# Overview of density of states near the Fermi level and volume per atom in crystals that contain silicon

The values of density of states near the Fermi level and volume per atom shown here for 16 crystals that contain silicon come from PBEsol calculations carried out in GPAW 26.7.0. No calculation is needed for the mean atomic mass, which is fixed by the chemical formula.

| crystal | mean atomic mass (u) | DOS within 0.2 eV of the Fermi level (states/eV per atom) | volume per atom (Å³) |
|---|---|---|---|
| Si5C (P3m1) | 25.4 | 0.13 | 16.61 |
| Li4SiSnP4 (Amm2) | 29.8 | 0.22 | 18.03 |
| ZnSiP2 (P4/mmm) | 38.9 | 0.40 | 14.53 |
| VCoSi (P-62m) | 46.0 | 1.14 | 11.79 |
| WSiO4 (F-43m) | 46.0 | 0.81 | 22.23 |
| Ti2NiPdSi4 (Pm) | 46.6 | 0.46 | 13.88 |
| CoNiIrSi6 (I4mm) | 53.2 | 0.28 | 13.61 |
| ZrSi (Pnma) | 59.7 | 0.26 | 17.28 |
| ZrZnSi (P-62m) | 61.6 | 0.31 | 16.12 |
| Si2Ge3Sn2C (Pm) | 65.4 | 0.06 | 21.31 |
| HfTiSiGe (Pmmm) | 81.8 | 0.53 | 16.36 |
| LaIrSi3 (I4mm) | 83.1 | 0.32 | 17.83 |
| TiWSi (P-62m) | 86.6 | 0.88 | 14.80 |
| TaSiGe2 (R3m) | 88.6 | 0.65 | 22.56 |
| HfW3Si5 (Cm) | 96.7 | 0.38 | 14.72 |
| PtSi (Pmma) | 111.6 | 0.36 | 14.32 |

- The volume per atom ranges from 11.79 Å³ for VCoSi up to 22.56 Å³ for TaSiGe2.
- Across these crystals, the volume per atom and the density of states near the Fermi level do not appear to be related in any obvious way.
- Of the crystals in the table, 3 contain germanium. Their mean volume per atom is 20.08 Å³, while that of the others is 15.83 Å³.

Calculations of this kind do not show whether all of these crystals can be made, and some of them exist only on paper.